For 9 crystals that contain cadmium, the table gives effective hole mass and elastic constant C11. The values come from PBE calculations run in VASP.

```json
[
  {"crystal": "Ga2CdTe4", "structure": "I-4", "hole mass (mₑ)": 0.2, "C11 (GPa)": 37.70},
  {"crystal": "MgZn6CdS8", "structure": "P-42m", "hole mass (mₑ)": 0.4, "C11 (GPa)": 89.50},
  {"crystal": "BeCdSi2P4", "structure": "I-4", "hole mass (mₑ)": 0.3, "C11 (GPa)": 131.81},
  {"crystal": "Cd5TeSe4", "structure": "I-4m2", "hole mass (mₑ)": 0.1, "C11 (GPa)": 67.43},
  {"crystal": "Ga2CdSe4", "structure": "I-4", "hole mass (mₑ)": 0.3, "C11 (GPa)": 47.42},
  {"crystal": "La2CdP2Te", "structure": "P-6m2", "hole mass (mₑ)": 0.5, "C11 (GPa)": 60.83},
  {"crystal": "Mg2BeCd2Te5", "structure": "R3m", "hole mass (mₑ)": 0.3, "C11 (GPa)": 55.37},
  {"crystal": "MgZn2CdTe4", "structure": "P3m1", "hole mass (mₑ)": 0.2, "C11 (GPa)": 59.07},
  {"crystal": "Ga2CdS4", "structure": "I-4", "hole mass (mₑ)": 0.5, "C11 (GPa)": 55.53}
]
```

The highest elastic constant C11 in the table belongs to BeCdSi2P4, at 131.81 GPa, and the lowest to Ga2CdTe4, at 37.70 GPa. Effective hole mass does not follow elastic constant C11 in any clear way here.